### Calculated minimum direct gaps for crystals of three elements

For 18 crystals of three elements I computed the minimum direct gaps using G0W0@PBE as implemented in ABINIT 10.8.3. The values are collected below. Before these calculations I relaxed the structures with PBE. The mean atomic mass is not a result of the calculations. It follows directly from the formula.

| crystal | structure | mean atomic mass (u) | minimum direct gap (eV) |
|---|---|---|---|
| Mg2ZnO3 | P-3m1 | 27.0 | 4.788 |
| ScGaN2 | P-4m2 | 35.7 | 3.427 |
| YNbO4 | P-4m2 | 41.0 | 3.019 |
| InAlN2 | P4/mmm | 42.5 | 2.835 |
| GeSnO4 | P-4m2 | 42.6 | 1.371 |
| LaAlO3 | P3m1 | 42.8 | 3.640 |
| Al2InP3 | P3m1 | 43.6 | 2.427 |
| BaTiO3 | Amm2 | 46.6 | 4.587 |
| LaYO3 | P3m1 | 55.2 | 6.028 |
| PbTiO3 | P4mm | 60.6 | 4.435 |
| CsNaS | P4/nmm | 62.7 | 3.888 |
| La2SO2 | P-3m1 | 68.4 | 4.832 |
| CsNaSe | P4/nmm | 78.3 | 3.319 |
| CsNaTe | P4/nmm | 94.5 | 3.237 |
| PbBrCl | P4/nmm | 107.5 | 4.010 |
| RbGeI3 | cubic perovskite | 107.8 | 1.061 |
| CsTlBr2 | P-3m1 | 124.3 | 5.017 |
| HfPtSi | half-Heusler | 133.9 | 2.472 |

LaYO3 has the largest minimum direct gap in the table, 6.028 eV, and RbGeI3 the smallest, 1.061 eV. There is no clear tendency linking the mean atomic mass to the minimum direct gap among these crystals. I find the minimum direct gap decreasing at every step of the series CsNaS 3.888 eV, CsNaSe 3.319 eV, CsNaTe 3.237 eV.